**Densities of states near the Fermi level for a set of crystals that contain vanadium**

Using GPAW with PBE, the densities of states near the Fermi level were calculated for 6 crystals that contain vanadium, and the table below gives the values. Prior to the calculations reported here, each structure was relaxed with LDA. No calculation is needed for the mean atomic mass, which is given by the formula.

| crystal | structure | DOS within 0.2 eV of the Fermi level (states/eV per atom) | mean atomic mass (u) |
|---|---|---|---|
| VCoS4 | Cmmm | 0.6 | 40 |
| V2NiPtSi4 | Pm | 0.5 | 58 |
| Nb3V3Sn2 | R32 | 1.3 | 84 |
| TaVS5 | Pm | 0.4 | 56 |
| TaVCrC | P-3m1 | 0.7 | 74 |
| VCoSe4 | Cmmm | 0.8 | 71 |

A tendency can be seen for the density of states near the Fermi level to be higher in crystals whose mean atomic mass is higher. Compared with VCoS4, V2NiPtSi4 has the higher mean atomic mass (58 u against 40 u). Even so, its density of states near the Fermi level is lower: 0.5 states/eV per atom against 0.6 states/eV per atom. With 1.3 states/eV per atom, Nb3V3Sn2 shows the highest density of states near the Fermi level of the set, whereas TaVS5, at 0.4 states/eV per atom, shows the lowest density of states near the Fermi level.